The table lists the lattice parameter a, band gap and density of 7 crystals of space group Fm-3m that contain oxygen, all calculated with LDA+U in SIESTA 5.4.2.

| crystal | a (Å) | band gap (eV) | density (g/cm³) |
|---|---|---|---|
| Ba2CdWO6 | 8.257 | 2.98 | 7.9 |
| Ba2TiPbO6 | 8.218 | 1.40 | 7.5 |
| Ba2ZrTiO6 | 8.111 | 2.55 | 6.3 |
| Ba2MnWO6 | 8.108 | 1.19 | 7.6 |
| Ba2HfTiO6 | 8.076 | 2.60 | 7.5 |
| Ba2TiSnO6 | 8.072 | 2.82 | 6.8 |
| TiSnPb2O6 | 7.969 | 2.56 | 8.9 |

Whether the density is high or low tells little about the lattice parameter a of these crystals. The largest lattice parameter a belongs to Ba2CdWO6 (8.257 Å) and the smallest to TiSnPb2O6 (7.969 Å).